**Crystals that contain arsenic and their computed volume per atom, density and formation energy**

The volume per atom, density and formation energy shown in the table for 12 crystals that contain arsenic are not measured but computed, using WC as implemented in SIESTA. The column for mean atomic mass stands apart from the rest, because it is determined by the formula rather than obtained from the calculations.

| crystal | mean atomic mass (u) | volume per atom (Å³) | density (g/cm³) | formation energy (eV/atom) |
|---|---|---|---|---|
| GaIn2SbAs2 (P3m1) | 95.2 | 28.87 | 5.473 | -0.1262 |
| Ga5InSb3As3 (P3m1) | 87.8 | 26.98 | 5.402 | -0.1638 |
| MgCdSi2As4 (I-4) | 61.6 | 23.99 | 4.262 | -0.2035 |
| Ga2InAs2P (P3m1) | 72.5 | 24.11 | 4.995 | -0.2858 |
| AlGa2BAs2N2 (P3m1) | 44.4 | 14.70 | 5.015 | -0.3347 |
| Ga4AsP3 (Pm) | 55.8 | 21.10 | 4.394 | -0.3651 |
| K2ZnCdAs2 (P-6m2) | 67.6 | 27.70 | 4.055 | -0.3981 |
| Al2GaAsP2 (P3m1) | 43.4 | 21.51 | 3.352 | -0.4844 |
| Al2AsP (R3m) | 40.0 | 22.02 | 3.014 | -0.5288 |
| Ca3Ag3Sb2As (P-62m) | 84.7 | 23.22 | 6.057 | -0.7708 |
| Ca6Sb2AsN (Fm-3m) | 57.3 | 26.53 | 3.586 | -1.1882 |
| KMg3ZnAsO3 (Amm2) | 33.4 | 17.34 | 3.196 | -1.5666 |

Ca3Ag3Sb2As stands out with a density of 6.057 g/cm³, the highest in the table, while the density of Al2AsP, at 3.014 g/cm³, is the lowest. If we order the crystals by mean atomic mass, we see that those with a higher mean atomic mass mostly also have a higher density, though not in every case. K2ZnCdAs2 and AlGa2BAs2N2 run against this tendency. K2ZnCdAs2 has the higher mean atomic mass (67.6 u against 44.4 u), while its density of 4.055 g/cm³ is lower than the 5.015 g/cm³ of AlGa2BAs2N2. K2ZnCdAs2 is the less dense of the two even though its atoms are heavier. The reason is that they take up more room, with a volume per atom of 27.70 Å³ against 14.70 Å³ for AlGa2BAs2N2. Since density is the mean atomic mass divided by the volume per atom, the extra volume more than cancels the extra mass. Among the crystals in the table, 3 contain indium. Their mean density is 5.290 g/cm³, whereas the mean for the others is 4.103 g/cm³.